### Crystals that contain arsenic: minimum optical phonon frequency and mean nearest-neighbour distance

Table 1 lists the minimum optical phonon frequency and mean nearest-neighbour distance of 16 crystals that contain arsenic, calculated at the SevenNet-l3i5 level with SevenNet 0.13.0.

| crystal | structure | min. optical phonon at Γ (cm⁻¹) | mean nearest-neighbour distance (Å) |
|---|---|---|---|
| SbAs | R3m | 128 | 2.75 |
| Al7As4P3 | C2 | 92 | 2.41 |
| Al3BAs2P2 | Pmm2 | 91 | 2.27 |
| Ga2In3As5 | C2 | 65 | 2.55 |
| Sr2NiCuAs2 | P-6m2 | 65 | 2.70 |
| Al3SbAsP | P3m1 | 58 | 2.48 |
| AlGa4As4N | I-4m2 | 50 | 2.36 |
| Y2BeAs2Te | P-6m2 | 42 | 2.50 |
| GaInBiAs | P3m1 | 41 | 2.71 |
| In5SbAs4 | Cm | 37 | 2.70 |
| Zn2SbAsO7 | C2/m | 30 | 1.85 |
| Ga7Sb2As5 | R3m | 28 | 2.51 |
| MgAlCuAs2 | Pmmm | -36 | 2.60 |
| Sc2TlAs2P | P-6m2 | -42 | 2.55 |
| AlCuGeAs2 | Pmmm | -49 | 2.58 |
| Sr2NbAsO6 | P4/mmm | -236 | 2.17 |

SbAs shows the largest mean nearest-neighbour distance in the set, 2.75 Å, and Zn2SbAsO7 the smallest, 1.85 Å. In the present data, mean nearest-neighbour distance and minimum optical phonon frequency vary largely independently of each other.

In the phonon frequencies listed in the table, negative values denote imaginary frequencies, which indicate that the structure is not stable in this form.